Below we give the densities of states near the Fermi level for 12 crystals that contain germanium, as calculated with PBE in VASP 6.6.1. Before computing these values, we optimize the structures with PBEsol. Unlike the other columns, the mean atomic mass is not a calculated result. It follows from the formula alone.

```
crystal             DOS within 0.2 eV of the Fermi level (states/eV per atom)  mean atomic mass (u)
Zr2SiGe (Pmn2_1)                                                         0.24                  70.8
TaGeSnC (P3m1)                                                           0.64                  96.1
Si3Ge2C (P3m1)                                                           0.13                  40.3
TaFeGe2O6 (P4/mmm)                                                       0.43                  47.8
Mn3Ge (Cu3Au type)                                                       1.07                  59.4
Ge3Sn (P3m1)                                                             0.08                  84.1
ZrNiGe2 (Pmn2_1)                                                         0.39                  73.8
Si2GeSnC2 (Imm2)                                                         0.26                  45.3
GeSnPb2 (P-6m2)                                                          0.49                 151.4
Hf2GeSnC2 (Imm2)                                                         0.26                  95.4
Co2NiSiGe (P3m1)                                                         0.78                  55.5
SnGeSiC (R3m)                                                            0.05                  57.9
```

The table spans density of states near the Fermi level values between 0.05 states/eV per atom, for SnGeSiC, and 1.07 states/eV per atom, for Mn3Ge. No systematic connection between density of states near the Fermi level and mean atomic mass appears in these data.